Ionisation energy, electron affinity and band gap of films with (010) faces that contain oxygen

For each of 10 films with (010) faces that contain oxygen, the ionisation energy, electron affinity and band gap were calculated with WC, using SIESTA, and are entered in the table. These calculations use geometries relaxed earlier with PBEsol.

```
crystal         crystal structure                    film  ionisation energy (eV)  electron affinity (eV)  band gap (eV)
TiGeO4(010)                  Cmmm                  12.9 Å                    7.72                    6.43           1.30
ZrTiO4(010)                    Pc                   9.9 Å                    7.47                    3.90           3.56
AlHO2(010)                   Pnma                   7.1 Å                    6.59                    2.63           3.96
Li4SiGeO6(010)                 Cm                   4.7 Å                    5.85                    1.71           4.13
La2ScInO6(010)             P2_1/c                   8.8 Å                    5.63                    2.78           2.85
LaY2ScO6(010)                   –  8 Å, Sc at the surface                    4.74                    1.70           3.05
Ti2N2O(010)                Cmc2_1                   6.0 Å                    4.61                    2.35           2.26
LaLuY2O6(010)                   –  8 Å, Lu at the surface                    4.46                    1.54           2.92
Ba2LaNbO6(010)               C2/m                   6.1 Å                    4.40                    1.58           2.82
LaYO3(010)                      –  8 Å, La at the surface                    4.12                    0.67           3.45
```

Of all entries, TiGeO4(010) shows the largest electron affinity (6.43 eV) and LaYO3(010) the smallest (0.67 eV). There is a general tendency here for a higher ionisation energy to go with a larger electron affinity. AlHO2(010) goes against this: its ionisation energy is higher than that of La2ScInO6(010) (6.59 eV against 5.63 eV), yet its electron affinity of 2.63 eV is smaller than the 2.78 eV of La2ScInO6(010). Mean electron affinity: 4.23 eV for the 3 crystals that contain titanium, 1.80 eV for the rest.